**Aluminium vacancies compared by defect formation energy, maximum shift of a host atom and outward shift of the neighbours**

The table below lists 10 aluminium vacancies with their defect formation energy, maximum shift of a host atom and outward shift of the neighbours, all calculated with r2SCAN+D3(BJ) in the unnamed plane-wave code.

```
crystal,crystal structure,defect,defect formation energy (eV),max. shift of a host atom (Å),mean outward shift of neighbours (Å)
TiNbAl2Ru4,R-3m,"Al vacancy, cell of 31 atoms",5.67,0.0,0.006
TiTaAl2,P4/mmm,"Al vacancy, cell of 31 atoms",3.29,0.1,-0.022
Nb3AlC2,P6_3/mmc,"Al vacancy, cell of 47 atoms",3.47,0.1,-0.013
AlGaO3,R32,"Al vacancy, cell of 39 atoms",13.15,0.2,0.168
Al4SnO8,C2/m,"Al vacancy (4-fold site), cell of 38 atoms",13.11,0.3,0.133
Mg2Al3GaO8,R-3m,"Al vacancy, cell of 27 atoms",12.79,0.3,0.185
AlB2PN2,Cm,"Al vacancy, cell of 35 atoms",6.10,0.3,0.040
ScAlGa2O6,R3,"Al vacancy, cell of 39 atoms",12.87,0.4,0.222
Al4Se3S,P3m1,"Al vacancy (site 2 of 4), cell of 31 atoms",2.93,1.2,-0.654
NaLiAl2Se4,C222_1,"Al vacancy (site 1 of 2), cell of 31 atoms",5.12,1.6,-0.205
```

The defect formation energy is highest for the Al vacancy in AlGaO3 (13.15 eV) and lowest for the Al vacancy in Al4Se3S (2.93 eV). As a rule of thumb for this table, the larger the outward shift of the neighbours, the higher the defect formation energy, although the trend is not strict. For the Al vacancy in Mg2Al3GaO8 against the Al vacancy in Al4SnO8 it works the other way: the larger outward shift of the neighbours belongs to the Al vacancy in Mg2Al3GaO8 (0.185 Å against 0.133 Å), but the defect formation energy of the Al vacancy in Mg2Al3GaO8 is lower (12.79 eV against 13.11 eV). Among the 4 crystals that contain oxygen, the mean defect formation energy comes to 12.98 eV. The other crystals reach a mean of 4.43 eV.

The energies below are for neutral defects, with the pure elements as the reference for atoms added or removed.